Computed values: band gap and volume per atom of crystals of space group C2/m that contain oxygen

The table below lists the band gap and volume per atom of 8 crystals of space group C2/m that contain oxygen, all calculated with r2SCAN+rVV10 in the unnamed plane-wave code.

```
crystal    band gap (eV)  volume per atom (Å³)
LaYO3              4.351                14.917
Sc2O3              4.351                11.935
LiNbO3             3.947                11.754
YNbO4              3.835                15.191
HfSn3O8            2.753                12.143
Na2GaCoO4          2.043                 9.644
GeSn3O8            1.815                11.269
W2S3O3             0.000                20.395
```

It is worth checking whether band gap and volume per atom are related. For these crystals, no clear link can be seen.